Computed minimum direct gaps of selected crystals of space group P31m that contain nitrogen

This table gives minimum direct gaps for 11 crystals of space group P31m that contain nitrogen. None of these values are measured. They come from HSE06@PBE calculations carried out in GPAW 26.7.0. Before these calculations, the structures were relaxed with a different method, PBEsol. No calculation was needed for the mean atomic mass, since it follows from the formula.

```
crystal     minimum direct gap (eV)  mean atomic mass (u)
Ga6PN5                        2.449                 43.28
Al2In3BN6                     1.952                 41.11
Al5InN6                       4.347                 27.81
AlGa5N6                       3.602                 38.30
Al2GaIn3N6                    1.862                 46.02
Y3AlIn2N6                     2.023                 50.62
Ga5InN6                       2.596                 45.62
Al3Ga2BN6                     4.772                 26.27
AlIn5N6                       1.213                 57.09
Ga6AsN5                       2.049                 46.94
Y2Ga3InN6                     2.415                 48.82
```

The minimum direct gap ranges from 1.213 eV for AlIn5N6 to 4.772 eV for Al3Ga2BN6. Crystals with a higher mean atomic mass mostly have a smaller minimum direct gap, though this is a tendency and not a strict rule. Y2Ga3InN6 and Al2In3BN6 go against this trend. Y2Ga3InN6 has the higher mean atomic mass of the two (48.82 u against 41.11 u), yet its minimum direct gap (2.415 eV) is larger than that of Al2In3BN6 (1.952 eV).